**Calculated Fermi velocity and density of states at the Fermi level for crystals of three elements**

We calculate the Fermi velocity and density of states at the Fermi level of 11 crystals of three elements with PBE, running FLEUR, and collect the results in this table. We take the crystal structures from relaxations carried out with PBEsol. We derive the mean atomic mass from the chemical formula, not from the calculations.

| crystal | mean Fermi velocity (×10⁵ m/s) | DOS at the Fermi level (states/eV per atom) | mean atomic mass (u) |
|---|---|---|---|
| AgAuHg2 (Pmm2) | 10.900 | 0.33 | 176.50 |
| HfTaSi2 (R-3m) | 5.408 | 0.59 | 103.90 |
| Zn2SbI (P-6m2) | 6.868 | 0.31 | 94.86 |
| MgCoTe2 (P-4m2) | 2.871 | 0.97 | 84.61 |
| Zn2AsI (P-6m2) | 5.820 | 0.19 | 83.15 |
| TaAl2Cu (I-4m2) | 3.577 | 0.73 | 74.61 |
| YTaC2 (R-3m) | 5.684 | 0.16 | 73.47 |
| TaAl2Co (I-4m2) | 3.195 | 0.61 | 73.46 |
| TaAl2Ni (I-4m2) | 3.361 | 0.74 | 73.40 |
| Zn2PI (P-6m2) | 5.317 | 0.18 | 72.16 |
| Fe2CoPd (P4/mmm) | 3.671 | 0.94 | 69.26 |

The table's highest density of states at the Fermi level belongs to MgCoTe2 (0.97 states/eV per atom), its lowest to YTaC2 (0.16 states/eV per atom). In most cases, a crystal whose Fermi velocity is higher has a lower density of states at the Fermi level. AgAuHg2 and YTaC2 run against this tendency: AgAuHg2 has the higher Fermi velocity (10.900 ×10⁵ m/s against 5.684 ×10⁵ m/s), yet its density of states at the Fermi level is higher (0.33 states/eV per atom against 0.16 states/eV per atom). With Fermi velocities of 5.408 ×10⁵ m/s and 5.317 ×10⁵ m/s, HfTaSi2 and Zn2PI are almost alike in this respect. Their densities of states at the Fermi level, 0.59 states/eV per atom and 0.18 states/eV per atom, are not. The density of states at the Fermi level climbs at each step of the series Zn2PI 0.18 states/eV per atom, Zn2AsI 0.19 states/eV per atom, Zn2SbI 0.31 states/eV per atom, in which one element descends its group.